Results for crystals of 5 elements: mean nearest-neighbour distance, formation energy, band gap and density

We calculate the mean nearest-neighbour distance, formation energy, band gap and density of 12 crystals of 5 elements with r2SCAN, using VASP 6.6.1, and collect the values in the table below.

| crystal | structure | mean nearest-neighbour distance (Å) | formation energy (eV/atom) | band gap (eV) | density (g/cm³) |
|---|---|---|---|---|---|
| ScHfVW2Mo | Cm | 2.7920 | -0.03 | 0.00 | 11.55 |
| GePbSb2TeSe4 | Cm | 2.6683 | -0.26 | 0.24 | 5.93 |
| Al2GaIn2Sb3As2 | Pm | 2.6008 | -0.31 | 0.21 | 5.01 |
| Ti2TaPd3Si2Ge | Pm | 2.5137 | -0.71 | 0.00 | 8.86 |
| Cu4Hg2GeSnSe8 | Amm2 | 2.4581 | -0.31 | 0.00 | 6.40 |
| Cd2GeSnAsP3 | P1 | 2.4324 | -0.16 | 0.74 | 4.92 |
| Mg2GaAgSe2S2 | Pmn2_1 | 2.3862 | -1.07 | 2.38 | 3.91 |
| BaSrZrTiO6 | Pm | 2.1230 | -3.54 | 2.81 | 5.60 |
| SrZrVPbO6 | F-43m | 2.1211 | -2.87 | 0.00 | 6.90 |
| Mg2ZrHfTi2O10 | Cm | 1.9562 | -3.45 | 3.48 | 4.83 |
| K3TaNb2B2O12 | Amm2 | 1.8408 | -2.83 | 2.68 | 4.40 |
| KCdHCO3 | P-6m2 | 1.6615 | -1.33 | 1.97 | 3.77 |

In general, the band gap falls as the density rises, although not in every case. Counter to this tendency, the band gap of BaSrZrTiO6 (2.81 eV) is larger than that of KCdHCO3 (1.97 eV), even though the density of BaSrZrTiO6 is higher (5.60 g/cm³ vs 3.77 g/cm³). Cd2GeSnAsP3 and Mg2ZrHfTi2O10 have nearly the same density (4.92 g/cm³ and 4.83 g/cm³) but clearly different values of the band gap (0.74 eV and 3.48 eV).